Below are the Poisson's ratio, bulk modulus and Young's modulus of 11 crystals of space group Pm. They were calculated with UPET, using PET-OMat-S.

```
crystal        Poisson's ratio  bulk modulus (GPa)  Young's modulus (GPa)
Al2NiCu4Ag              0.3577                 132                    113
PdPt3Ge4                0.3505                 137                    123
Al4PN3                  0.2511                 145                    217
Y3Sc4GaN8               0.2605                 162                    232
Al4NiCuRhRu             0.3031                 162                    191
Pd3Pt2RuSi3             0.3407                 171                    163
TiSiC2                  0.3339                 176                    175
ZrHfW2Si4               0.2839                 177                    230
Sc2TaNbRu4Si4           0.3139                 190                    212
CoPt2IrSi4              0.3007                 190                    228
Ta3Ir4MoSi4             0.3191                 253                    274
```

As a tendency, the Young's modulus was lower for crystals with a higher Poisson's ratio. Ta3Ir4MoSi4 and Al4PN3 did not follow this tendency. Ta3Ir4MoSi4 had the higher Poisson's ratio of the two (0.3191 against 0.2511), but its Young's modulus of 274 GPa was higher than the 217 GPa of Al4PN3. At 274 GPa, Ta3Ir4MoSi4 showed the highest Young's modulus of the table. Al2NiCu4Ag showed the lowest Young's modulus, at 113 GPa.

Whether each of these crystals can actually be made was not shown by the calculations. Some of them exist only on paper.